### Crystals that contain zinc: basal-plane lattice thermal conductivity at 300 K and elastic constant C33

The table lists the basal-plane lattice thermal conductivity at 300 K and elastic constant C33 of 7 crystals that contain zinc, calculated with PET-OMat-S in UPET 0.3.1.

| crystal | structure | basal-plane lattice thermal conductivity at 300 K (W/(m K)) | C33 (GPa) |
|---|---|---|---|
| MgZn2Se2S | I-4m2 | 13.2 | 78 |
| Mg2ZnCdO4 | P3m1 | 25.5 | 172 |
| ZnCd2Te2Se | I-4m2 | 5.9 | 53 |
| ZnTe | wurtzite | 12.5 | 86 |
| ZnCd3Te4 | P3m1 | 3.3 | 68 |
| Zn2BeSeS2 | P3m1 | 8.3 | 148 |
| Zn3TeS2 | I-4m2 | 10.1 | 78 |

Mg2ZnCdO4 has the highest elastic constant C33 (172 GPa), while ZnCd2Te2Se has the lowest elastic constant C33 (53 GPa). On the whole, the elastic constant C33 rises with the basal-plane lattice thermal conductivity at 300 K. Compare MgZn2Se2S with Zn2BeSeS2: the basal-plane lattice thermal conductivity at 300 K is 13.2 W/(m K) against 8.3 W/(m K), so higher for MgZn2Se2S, while the elastic constant C33 of MgZn2Se2S is lower, 78 GPa against 148 GPa. The mean elastic constant C33 is 71 GPa over the 4 crystals that contain tellurium and 133 GPa over the remainder. Calculations of this kind do not show whether all of these crystals can be made, and some exist only on paper.